What follows is a table of minimum optical phonon frequency and mean nearest-neighbour distance for 12 crystals that contain oxygen, computed with the chgnet package at the CHGNet 0.3.0 level. No calculation is needed for the mean atomic mass, which is obtained from the composition given by the formula.

| crystal | min. optical phonon at Γ (cm⁻¹) | mean atomic mass (u) | mean nearest-neighbour distance (Å) |
|---|---|---|---|
| AlFeO3 (R3c) | 169.60 | 26.16 | 1.910 |
| ZnAlGaO4 (R3m) | 99.01 | 32.30 | 1.946 |
| CoPtO2 (R-3m) | 80.76 | 71.50 | 1.955 |
| TiO2 (rutile) | −110.44 | 26.62 | 1.965 |
| V2AgSbO6 (R3) | −177.36 | 42.75 | 1.982 |
| LuTaO4 (P2/c) | 76.73 | 69.99 | 1.985 |
| CdCo4HgO8 (F-43m) | 56.35 | 48.34 | 1.988 |
| GdTaO4 (P2/c) | 86.82 | 67.03 | 2.000 |
| ZrTiO4 (I-4m2) | −229.76 | 33.85 | 2.001 |
| SrMnInO4 (I4mm) | −174.14 | 45.91 | 2.045 |
| HfTiO2 (P321) | −97.83 | 64.59 | 2.110 |
| MgSnO3 (cubic perovskite) | −342.91 | 38.20 | 2.181 |

The minimum optical phonon frequency ranges from −342.91 cm⁻¹ for MgSnO3 up to 169.60 cm⁻¹ for AlFeO3. As a rule, though not without exceptions, the crystals whose minimum optical phonon frequency is higher are those whose mean nearest-neighbour distance is smaller. One departure from this trend is GdTaO4: its minimum optical phonon frequency of 86.82 cm⁻¹ is higher than that of TiO2 (−110.44 cm⁻¹), yet its mean nearest-neighbour distance, 2.000 Å, is larger than the 1.965 Å of TiO2. A further exception is HfTiO2, which has a higher minimum optical phonon frequency than V2AgSbO6 (−97.83 cm⁻¹ against −177.36 cm⁻¹), yet its mean nearest-neighbour distance, at 2.110 Å, is larger than that of V2AgSbO6, which is 1.982 Å. Some frequencies in the phonon tables are listed as negative numbers. These represent imaginary frequencies, which indicate that the structure is not stable in this form. It should be kept in mind that calculations like these cannot tell whether all of the crystals can be made, and some of them have so far existed only on paper.